## Films with (11-20) faces compared by ionisation energy and band gap

The table below lists the ionisation energy and band gap of 11 films with (11-20) faces. All values were calculated with PBEsol in CP2K 2026.2. Structural relaxation was done beforehand with r2SCAN.

```
crystal,crystal structure,film,ionisation energy (eV),band gap (eV)
Ba2Li2CS(11-20),P-6m2,6.2 Å,2.44,0.279
ScGaN2(11-20),P3m1,8.4 Å,4.35,1.785
SnPbTeSe(11-20),R3m,6.6 Å,4.54,0.481
Ga2BSbAs2(11-20),P3m1,9.7 Å,4.79,0.554
Al2SbAs(11-20),P3m1,10.4 Å,4.95,1.070
AlGa4Sb2As3(11-20),R3m,4.1 Å,5.03,1.383
KLuS2(11-20),R-3m,4.0 Å,5.29,2.882
Ga2SbAs(11-20),P3m1,4.2 Å,5.30,1.468
MgCdTe2(11-20),R3m,11.4 Å,5.50,1.754
LaAlO3(11-20),R-3c,10.7 Å,6.25,3.545
BaMgC2O6(11-20),R-3m,10.1 Å,6.64,3.795
```

The ionisation energy and the band gap tend to go together in this table: a higher ionisation energy usually comes with a larger band gap. The trend does not hold for Al2SbAs(11-20) and ScGaN2(11-20). The ionisation energy is 4.95 eV for Al2SbAs(11-20) and 4.35 eV for ScGaN2(11-20), while the band gap is 1.070 eV and 1.785 eV respectively, so the band gap of Al2SbAs(11-20) is smaller.